This table holds elastic constant C11, maximum zone-centre phonon frequency without LO shift and transverse speed of sound for 6 crystals with the cubic Laves structure that contain aluminium. The values come from r2SCAN calculations run in VASP 6.6.1.

```
crystal,C11 (GPa),"max. phonon at Γ, no LO shift (cm⁻¹)",transverse speed of sound (km/s)
BaAl2,87.0,242,2.8
SrAl2,104.5,289,3.5
LaAl2,147.3,315,3.2
YAl2,190.2,392,4.1
LuAl2,203.0,430,3.3
ScAl2,209.9,473,5.1
```

The transverse speed of sound ranges from 2.8 km/s for BaAl2 up to 5.1 km/s for ScAl2. There is a tendency for the transverse speed of sound to be higher in crystals whose maximum zone-centre phonon frequency without LO shift is higher. The tendency does not hold for LaAl2 and SrAl2. The maximum zone-centre phonon frequency without LO shift of LaAl2 is higher, at 315 cm⁻¹ against 289 cm⁻¹, but its transverse speed of sound is lower: 3.2 km/s against 3.5 km/s. Replacing one element by its heavier group neighbours, as in ScAl2 5.1 km/s, YAl2 4.1 km/s, LaAl2 3.2 km/s, decreases the transverse speed of sound each time.